Work function, density of states near the Fermi level and surface energy for a set of films that contain bismuth

Below are work function, density of states near the Fermi level and surface energy of 7 films that contain bismuth, calculated with PBEsol using Quantum ESPRESSO 7.5.

\begin{tabular}{lrrrrr}
\hline
crystal & crystal structure & film & work function (eV) & DOS within 0.2 eV of the Fermi level (states/eV per atom) & surface energy (J/m²) \\
\hline
NiBi(10-10) & NiAs type & 7.1 Å & 4.3 & 0.9 & 0.9 \\
In2Bi(11-20) & P6\_3/mmc & 5.4 Å & 4.3 & 0.4 & 0.4 \\
PbBi(001) & rock salt & 16.0 Å & 4.3 & 0.7 & 0.3 \\
LiBi2(010) & Cmcm & 7.6 Å & 4.1 & 0.5 & 0.5 \\
NaBi3(0001) & P6\_3/mmc & 8.4 Å & 3.7 & 0.4 & 0.3 \\
SrHfBiSb(11-20) & R3m & 6.4 Å & 3.6 & 0.9 & 0.9 \\
NaYBi(100) & I4/mmm & 9.6 Å & 3.3 & 0.8 & 0.6 \\
\hline
\end{tabular}

Crystals with a higher density of states near the Fermi level mostly have a higher surface energy as well. PbBi(001) and In2Bi(11-20) go against this: PbBi(001) has the higher density of states near the Fermi level of the two (0.7 states/eV per atom against 0.4 states/eV per atom), yet its surface energy is lower, 0.3 J/m² against 0.4 J/m².